### Crystals of two elements: transverse speed of sound, shear modulus, density and volume per atom

Here are transverse speed of sound, shear modulus, density and volume per atom for 7 crystals of two elements. None of these are measured. They were calculated with PET-OMat-S in UPET.

```json
[
  {"crystal": "PbSe", "structure": "rock salt", "transverse speed of sound (km/s)": 1.686, "shear modulus (GPa)": 22.5, "density (g/cm³)": 7.908, "volume per atom (Å³)": 30.0},
  {"crystal": "ThGa", "structure": "Cmcm", "transverse speed of sound (km/s)": 1.918, "shear modulus (GPa)": 35.6, "density (g/cm³)": 9.680, "volume per atom (Å³)": 25.9},
  {"crystal": "CuIr", "structure": "P4/mmm", "transverse speed of sound (km/s)": 2.036, "shear modulus (GPa)": 65.9, "density (g/cm³)": 15.892, "volume per atom (Å³)": 13.4},
  {"crystal": "TaCo3", "structure": "Cu3Au type", "transverse speed of sound (km/s)": 3.113, "shear modulus (GPa)": 119.8, "density (g/cm³)": 12.363, "volume per atom (Å³)": 12.0},
  {"crystal": "OsO3", "structure": "ReO3 type", "transverse speed of sound (km/s)": 4.038, "shear modulus (GPa)": 120.2, "density (g/cm³)": 7.369, "volume per atom (Å³)": 13.4},
  {"crystal": "Si7C5", "structure": "Cm", "transverse speed of sound (km/s)": 4.190, "shear modulus (GPa)": 49.1, "density (g/cm³)": 2.795, "volume per atom (Å³)": 12.7},
  {"crystal": "SiO2", "structure": "Pbcn", "transverse speed of sound (km/s)": 7.030, "shear modulus (GPa)": 208.3, "density (g/cm³)": 4.215, "volume per atom (Å³)": 7.9}
]
```

As a rule, a higher transverse speed of sound comes with a smaller volume per atom. The rule is not strict. Compare OsO3 with TaCo3. OsO3 has the higher transverse speed of sound: 4.038 km/s against 3.113 km/s. Its volume per atom is larger, though: 13.4 Å³ against 12.0 Å³. SiO2 has the highest transverse speed of sound, at 7.030 km/s. PbSe has the lowest, at 1.686 km/s.